The table lists the formation energy and density of 12 crystals of space group Pm, calculated with PBEsol in GPAW 26.7.0. The mean atomic mass given for each crystal follows from its formula alone.

| crystal | formation energy (eV/atom) | density (g/cm³) | mean atomic mass (u) |
|---|---|---|---|
| CsRbGe2Cl6 | -1.3844 | 3.1 | 57.6 |
| HfTi2GeO8 | -2.7527 | 3.9 | 39.6 |
| GaAlAs2 | -0.3592 | 4.5 | 61.6 |
| Cs4Pb4BrCl11 | -1.5538 | 4.6 | 91.5 |
| Ti2NiPdSi4 | -0.5032 | 5.6 | 46.6 |
| HfTi2MoSi8 | -0.5381 | 5.7 | 49.6 |
| Ti3IrSi4 | -0.6931 | 6.6 | 56.0 |
| ZrHf2Ti3Al2Ni | -0.2868 | 7.4 | 78.3 |
| Cd3Ni4Si3 | -0.2787 | 7.6 | 65.6 |
| Bi3Sb | 0.0081 | 9.3 | 187.2 |
| NiPd2PtGe4 | -0.4716 | 10.3 | 94.6 |
| Ta2W2Si5Ge3 | -0.3361 | 10.4 | 90.7 |

The highest density here belongs to Ta2W2Si5Ge3 (10.4 g/cm³), and the lowest to CsRbGe2Cl6 (3.1 g/cm³). There is a broad tendency for the formation energy and the density to rise together, with some exceptions. GaAlAs2 and Ti3IrSi4 run against this trend. The formation energy of GaAlAs2 is higher (-0.3592 eV/atom versus -0.6931 eV/atom), while its density is lower (4.5 g/cm³ versus 6.6 g/cm³). Another exception is ZrHf2Ti3Al2Ni, whose formation energy of -0.2868 eV/atom is higher than the -0.4716 eV/atom of NiPd2PtGe4, while its density of 7.4 g/cm³ is nonetheless lower than that of NiPd2PtGe4, which is 10.3 g/cm³.